## A comparison of crystals of three elements by density of states near the Fermi level and mean nearest-neighbour distance

My calculations with r2SCAN in VASP gave the density of states near the Fermi level and mean nearest-neighbour distance of the 8 crystals of three elements shown in the table.

| crystal | DOS within 0.2 eV of the Fermi level (states/eV per atom) | mean nearest-neighbour distance (Å) |
|---|---|---|
| LaZnNi4 (P-6m2) | 0.686 | 2.517 |
| Lu2NiIr (Heusler) | 0.478 | 2.872 |
| GaHgTe2 (I4/mcm) | 0.461 | 2.841 |
| AuPd2Bi (Heusler) | 0.339 | 2.872 |
| TaVC (P-3m1) | 0.333 | 2.113 |
| Hf2Ta3C5 (I4/mmm) | 0.259 | 2.235 |
| Ta5NbC3 (P31m) | 0.241 | 2.189 |
| TaVN2 (Amm2) | 0.076 | 2.111 |

The density of states near the Fermi level ranges from 0.076 states/eV per atom for TaVN2 to 0.686 states/eV per atom for LaZnNi4. In general I found that a larger mean nearest-neighbour distance goes together with a higher density of states near the Fermi level, but not in every case.

An example that breaks the pattern is AuPd2Bi compared with LaZnNi4. Its mean nearest-neighbour distance (2.872 Å) is larger than that of LaZnNi4 (2.517 Å), and still its density of states near the Fermi level (0.339 states/eV per atom) is lower than the 0.686 states/eV per atom of LaZnNi4. The mean density of states near the Fermi level is 0.227 states/eV per atom among the 4 crystals that contain tantalum and 0.491 states/eV per atom among those that do not. Although the mean nearest-neighbour distance of TaVC (2.113 Å) hardly differs from that of TaVN2 (2.111 Å), the density of states near the Fermi level is 0.333 states/eV per atom in one case and 0.076 states/eV per atom in the other.